r2SCAN calculations in the unnamed code give the effective hole mass, formation energy, minimum optical phonon frequency and volume per atom of the 9 crystals that contain oxygen listed here.

```
crystal,hole mass (mₑ),formation energy (eV/atom),min. optical phonon at Γ (cm⁻¹),volume per atom (Å³)
Cs2CuAuO2 (C2/m),0.6,-1.00,30,28.2
Si3CO8 (C2),2.2,-2.46,84,11.5
TiSnO3 (P2_1/m),1.3,-2.50,55,14.5
Li2TaNbO6 (R-3),1.7,-2.85,-115,10.6
TiO2 (Pbcn),1.5,-3.32,148,10.2
ZrTi3O8 (P2/m),2.1,-3.38,-118,11.0
LaTaO4 (P2/c),1.9,-3.52,102,13.8
ZrHf3O8 (P2/m),2.0,-3.74,80,12.6
LaLuO3 (R-3c),1.0,-3.74,-106,14.7
```

At 148 cm⁻¹, the minimum optical phonon frequency of TiO2 is the highest in the table. At -118 cm⁻¹, that of ZrTi3O8 is the lowest. The minimum optical phonon frequency does not follow the volume per atom in any clear way here. Similar volume per atom does not mean similar minimum optical phonon frequency: TiSnO3 and LaLuO3 have 14.5 Å³ and 14.7 Å³, but 55 cm⁻¹ and -106 cm⁻¹. A phonon frequency given here as negative is imaginary. The structure in question is therefore not stable in this form.